Calculated c-axis Drude plasma energy and maximum zone-centre phonon frequency without LO shift of crystals that contain titanium

We calculated the c-axis Drude plasma energy and maximum zone-centre phonon frequency without LO shift of 9 crystals that contain titanium with PBEsol in Quantum ESPRESSO 7.5. The results are collected in the table below.

```
crystal  structure  c-axis Drude plasma energy (eV)  max. phonon at Γ, no LO shift (cm⁻¹)
TiTaC         P3m1                              4.4                                646.15
ZrTiN2      P4/mmm                              7.9                                580.82
TiAl2Pt     P4/mmm                              4.0                                327.79
Ti2AlCu     P4/mmm                              3.1                                319.27
TiTaW2      P4/mmm                              8.2                                269.61
TiCuRu2     P4/mmm                              5.2                                269.15
TiNbMo        I4mm                              4.3                                237.66
Ti2CuAg     P4/mmm                              4.3                                233.81
TiCu     CsCl type                              4.2                                205.12
```

The highest maximum zone-centre phonon frequency without LO shift in the table belongs to TiTaC (646.15 cm⁻¹), and the lowest to TiCu (205.12 cm⁻¹). For these crystals, the c-axis Drude plasma energy and the maximum zone-centre phonon frequency without LO shift are not related in any obvious way. Averaged over the 4 crystals that contain copper, the maximum zone-centre phonon frequency without LO shift is 256.84 cm⁻¹. Averaged over the rest, it is 412.41 cm⁻¹.